### Worked example: minimum direct gaps of crystals that contain magnesium

Below you will find 8 crystals that contain magnesium, together with their minimum direct gaps. These numbers were calculated using FLEUR and PW91. Note for beginners: the structures were not relaxed with the same method. That step was done beforehand with PBEsol. The mean atomic mass is fixed by the formula alone, so it does not depend on the calculations.

| crystal | mean atomic mass (u) | minimum direct gap (eV) |
|---|---|---|
| MgInSe2I (P2/m) | 84.79 | 0.84 |
| Mg2GeSnO6 (R3) | 33.59 | 3.40 |
| MgAgHBr2 (P2/m) | 58.60 | 2.76 |
| MgAlSe2I (P2/m) | 67.23 | 1.43 |
| MgGaSe2I (P2/m) | 75.77 | 0.69 |
| MgZn3O4 (P3m1) | 35.56 | 1.25 |
| Mg3ZnO4 (Pm-3m) | 25.29 | 3.47 |
| Mg2ZnCdO4 (P4/mmm) | 36.30 | 2.33 |

The largest minimum direct gap in this table is that of Mg3ZnO4, 3.47 eV, while the smallest is that of MgGaSe2I, 0.69 eV. In most cases, a crystal whose mean atomic mass is higher has a smaller minimum direct gap. Compare MgAgHBr2 with MgZn3O4. Although MgAgHBr2 has the higher mean atomic mass of the two (58.60 u and 35.56 u), its minimum direct gap of 2.76 eV is larger than the 1.25 eV of MgZn3O4. Splitting the table in two is useful here: the 3 crystals that contain selenium average 0.99 eV in minimum direct gap, and the others average 2.64 eV.